**Crystals of space group Pmmm that contain oxygen compared by band gaps**

Using SIESTA at the LDA level, we computed the band gaps of 7 crystals of space group Pmmm that contain oxygen. The table collects these results. We did not relax the structures again, since they had already been relaxed with r2SCAN. Unlike the other values, the mean atomic mass needs no calculation beyond the formula.

| crystal | mean atomic mass (u) | band gap (eV) |
|---|---|---|
| Si3GeO8 | 23.7 | 3.8 |
| MgZn3O4 | 35.6 | 1.4 |
| Zr3SiO8 | 35.8 | 1.3 |
| Zr3HfO8 | 48.3 | 3.2 |
| HfNb3O8 | 48.8 | 0.0 |
| MgCd3O4 | 53.2 | 0.0 |
| MgHg3O4 | 86.3 | 0.0 |

If we take only the 3 crystals that contain magnesium, we find a mean band gap of 0.5 eV, compared with 2.1 eV for all others. Crystals with a larger band gap mostly have a lower mean atomic mass, although this is a tendency rather than a strict rule. Zr3HfO8 and MgZn3O4 go against this. The band gap is larger for Zr3HfO8 (3.2 eV) than for MgZn3O4 (1.4 eV), whereas the mean atomic mass of Zr3HfO8, 48.3 u, is higher than that of MgZn3O4, 35.6 u.